### Density, mean nearest-neighbour distance and formation energy for crystals that contain tin

The density, mean nearest-neighbour distance and formation energy given below for 14 crystals that contain tin were obtained from PBEsol calculations performed with VASP. The mean atomic mass is fixed by the chemical formula and is therefore not a result of the calculations.

| crystal | structure | mean atomic mass (u) | density (g/cm³) | mean nearest-neighbour distance (Å) | formation energy (eV/atom) |
|---|---|---|---|---|---|
| Ba4HfSnPb2O12 | P4/mmm | 72.65 | 8.1 | 2.26 | -2.34 |
| La2ZnSnO6 | Fm-3m | 55.79 | 7.2 | 2.16 | -2.45 |
| La10Sn6ICl | P-31m | 125.76 | 6.9 | 3.22 | -1.01 |
| NbInSn2O6 | P4/mmm | 54.11 | 6.6 | 2.14 | -1.71 |
| HfSnTe2S2 | Imma | 102.75 | 6.4 | 2.64 | -0.63 |
| BaSrZrSnO6 | F-43m | 53.09 | 6.3 | 2.23 | -2.87 |
| LiInSn | P6_3/mmc | 80.16 | 5.7 | 2.99 | -0.20 |
| Ge7Sn8C | F-43m | 91.88 | 5.7 | 2.52 | 0.21 |
| Zn2SiSnSb4 | I-4 | 95.57 | 5.5 | 2.64 | 0.03 |
| CaMgSn2O6 | R3 | 39.78 | 5.4 | 2.08 | -2.28 |
| ZnSnSe2 | P-4m2 | 85.51 | 4.9 | 2.57 | -0.31 |
| Si2GeSn3 | I-4m2 | 80.82 | 4.9 | 2.57 | 0.13 |
| RbSnI3 | cubic perovskite | 116.98 | 4.2 | 3.33 | -1.04 |
| ZnSi2SnO6 | C2/c | 33.63 | 4.2 | 1.71 | -2.24 |

The values of mean nearest-neighbour distance span the interval between 1.71 Å, for ZnSi2SnO6, and 3.33 Å, for RbSnI3. As a rule, though not in every case, the mean atomic mass is higher for crystals whose mean nearest-neighbour distance is larger. LiInSn and Ge7Sn8C depart from this trend: LiInSn has the larger mean nearest-neighbour distance (2.99 Å against 2.52 Å), yet its mean atomic mass is lower (80.16 u against 91.88 u).